For each of 7 crystals that contain oxygen, the table gives density of states near the Fermi level, degree of spin polarisation near the Fermi level and maximum atomic spin moment. These are SCAN results obtained with VASP. Before these calculations, all structures had been relaxed with PBEsol.

```json
[
  {"crystal": "La2AlFeO6", "structure": "Fm-3m", "DOS within 0.2 eV of the Fermi level (states/eV per atom)": 0.470, "degree of spin polarisation (%)": 100, "max. spin moment of an atom (μB)": 0.851},
  {"crystal": "Rh2Pb2O5", "structure": "P4/mmm", "DOS within 0.2 eV of the Fermi level (states/eV per atom)": 0.468, "degree of spin polarisation (%)": 70, "max. spin moment of an atom (μB)": 0.942},
  {"crystal": "V2AuBiO6", "structure": "Pmm2", "DOS within 0.2 eV of the Fermi level (states/eV per atom)": 0.326, "degree of spin polarisation (%)": 61, "max. spin moment of an atom (μB)": 0.802},
  {"crystal": "MgCoO2", "structure": "P4/mmm", "DOS within 0.2 eV of the Fermi level (states/eV per atom)": 0.335, "degree of spin polarisation (%)": 73, "max. spin moment of an atom (μB)": 1.139},
  {"crystal": "MoO2", "structure": "rutile", "DOS within 0.2 eV of the Fermi level (states/eV per atom)": 0.190, "degree of spin polarisation (%)": 100, "max. spin moment of an atom (μB)": 1.849},
  {"crystal": "Ce2SbO2", "structure": "I4/mmm", "DOS within 0.2 eV of the Fermi level (states/eV per atom)": 1.044, "degree of spin polarisation (%)": 84, "max. spin moment of an atom (μB)": 0.606},
  {"crystal": "Pr2AuO4", "structure": "I4/mmm", "DOS within 0.2 eV of the Fermi level (states/eV per atom)": 0.173, "degree of spin polarisation (%)": 68, "max. spin moment of an atom (μB)": 1.853}
]
```

Maximum atomic spin moment and density of states near the Fermi level tend to move in opposite directions: where maximum atomic spin moment is larger, density of states near the Fermi level is mostly lower. Compare Rh2Pb2O5 and V2AuBiO6: maximum atomic spin moment 0.942 μB against 0.802 μB, density of states near the Fermi level 0.468 states/eV per atom against 0.326 states/eV per atom. Here the larger maximum atomic spin moment comes with a density of states near the Fermi level that is higher. The density of states near the Fermi level of Ce2SbO2, 1.044 states/eV per atom, is the highest in the table. That of Pr2AuO4, 0.173 states/eV per atom, is the lowest.